The table below lists the maximum zone-centre phonon frequency without LO shift and formation energy of 19 crystals of space group P-6m2, calculated with SevenNet-l3i5 in SevenNet 0.13.0.

```json
[
  {"crystal": "Y2ScAlO6", "max. phonon at Γ, no LO shift (cm⁻¹)": 766.09, "formation energy (eV/atom)": -3.3735},
  {"crystal": "NaSrCO3F", "max. phonon at Γ, no LO shift (cm⁻¹)": 1376.43, "formation energy (eV/atom)": -2.3510},
  {"crystal": "Y2BeAs2Te", "max. phonon at Γ, no LO shift (cm⁻¹)": 989.09, "formation energy (eV/atom)": -0.8627},
  {"crystal": "Sc2CuSiN4", "max. phonon at Γ, no LO shift (cm⁻¹)": 568.76, "formation energy (eV/atom)": -0.7607},
  {"crystal": "Nb3CN2", "max. phonon at Γ, no LO shift (cm⁻¹)": 651.50, "formation energy (eV/atom)": -0.7368},
  {"crystal": "HfMo2N3", "max. phonon at Γ, no LO shift (cm⁻¹)": 575.92, "formation energy (eV/atom)": -0.7284},
  {"crystal": "Sr2Sc2As2C", "max. phonon at Γ, no LO shift (cm⁻¹)": 460.96, "formation energy (eV/atom)": -0.5542},
  {"crystal": "Ta4AlGeC2", "max. phonon at Γ, no LO shift (cm⁻¹)": 576.93, "formation energy (eV/atom)": -0.5474},
  {"crystal": "MgHfInC", "max. phonon at Γ, no LO shift (cm⁻¹)": 505.74, "formation energy (eV/atom)": -0.3137},
  {"crystal": "Ti6BiSb", "max. phonon at Γ, no LO shift (cm⁻¹)": 226.83, "formation energy (eV/atom)": -0.2574},
  {"crystal": "NbVC2", "max. phonon at Γ, no LO shift (cm⁻¹)": 659.47, "formation energy (eV/atom)": -0.2467},
  {"crystal": "Mo2SiC", "max. phonon at Γ, no LO shift (cm⁻¹)": 463.33, "formation energy (eV/atom)": -0.1874},
  {"crystal": "Zn3AsP", "max. phonon at Γ, no LO shift (cm⁻¹)": 320.61, "formation energy (eV/atom)": -0.1573},
  {"crystal": "VWC2", "max. phonon at Γ, no LO shift (cm⁻¹)": 600.28, "formation energy (eV/atom)": -0.0336},
  {"crystal": "CoCu7", "max. phonon at Γ, no LO shift (cm⁻¹)": 272.56, "formation energy (eV/atom)": 0.0477},
  {"crystal": "BaNa4CS", "max. phonon at Γ, no LO shift (cm⁻¹)": 270.60, "formation energy (eV/atom)": 0.0910},
  {"crystal": "Au4Si3Ge3", "max. phonon at Γ, no LO shift (cm⁻¹)": 197.65, "formation energy (eV/atom)": 0.1733},
  {"crystal": "TaWMo2As4", "max. phonon at Γ, no LO shift (cm⁻¹)": 264.11, "formation energy (eV/atom)": 0.2682},
  {"crystal": "Co2AuSn", "max. phonon at Γ, no LO shift (cm⁻¹)": 213.07, "formation energy (eV/atom)": 0.2799}
]
```

- The formation energy and the maximum zone-centre phonon frequency without LO shift tend to move in opposite directions: a higher formation energy usually comes with a lower maximum zone-centre phonon frequency without LO shift.
- VWC2 goes against this trend. Its formation energy is higher than that of Sr2Sc2As2C, −0.0336 eV/atom against −0.5542 eV/atom. Yet its maximum zone-centre phonon frequency without LO shift is higher, 600.28 cm⁻¹ against 460.96 cm⁻¹.
- The maximum zone-centre phonon frequency without LO shift is highest for NaSrCO3F and lowest for Au4Si3Ge3, with values of 1376.43 cm⁻¹ and 197.65 cm⁻¹.